Calculations with PBE, carried out in VASP, yielded the static permittivity and formation energy of the 13 crystals of space group I4_1/amd that contain oxygen shown in the table.

```
crystal  static relative permittivity  formation energy (eV/atom)
YPO4                                9                       -3.06
ScPO4                              12                       -2.91
ZrSiO4                             13                       -3.15
SrCu2O2                            16                       -1.39
NbBO4                              18                       -2.59
LaNO4                              21                       -1.40
CeO2                               23                       -3.34
CeSiO4                             24                       -3.11
HfSnO4                             29                       -2.36
ZrSnO4                             32                       -2.31
CeSnO4                             38                       -2.33
CaCu2O2                            46                       -1.40
TiO2                               59                       -3.07
```

The static permittivity shows no clear dependence on the formation energy among these crystals.